### Crystals of space group P-6m2 and their elastic constant C12 and density

We calculated the elastic constant C12 and density of 8 crystals of space group P-6m2 with PET-OMAD-S. The runs were done in UPET. The table shows the results. The calculations do not give the mean atomic mass. The formula does.

```
crystal    C12 (GPa)  density (g/cm³)  mean atomic mass (u)
HfTi2NbN4      164.4            8.696                    53
LaSb2As3        54.1            6.502                   101
ScTi6W          92.6            6.298                    64
TiMoSi2        115.9            5.689                    50
Sc2CuSnN4      189.0            5.203                    41
Sc2CuGeN4      210.9            4.875                    35
Sc2CuSiN4      222.5            4.323                    30
MgCdAsCl        52.7            4.101                    62
```

The largest value of the elastic constant C12 is 222.5 GPa, for Sc2CuSiN4. The smallest is 52.7 GPa, for MgCdAsCl. The elastic constant C12 and the mean atomic mass tend to move in opposite directions. A higher elastic constant C12 mostly goes with a lower mean atomic mass. HfTi2NbN4 is an exception. Its elastic constant C12 is higher than that of TiMoSi2 (164.4 GPa against 115.9 GPa). But its mean atomic mass is higher: 53 u against 50 u. Consider Sc2CuSiN4 222.5 GPa, Sc2CuGeN4 210.9 GPa, Sc2CuSnN4 189.0 GPa. One element goes down a group from each crystal to the next. The elastic constant C12 falls every time.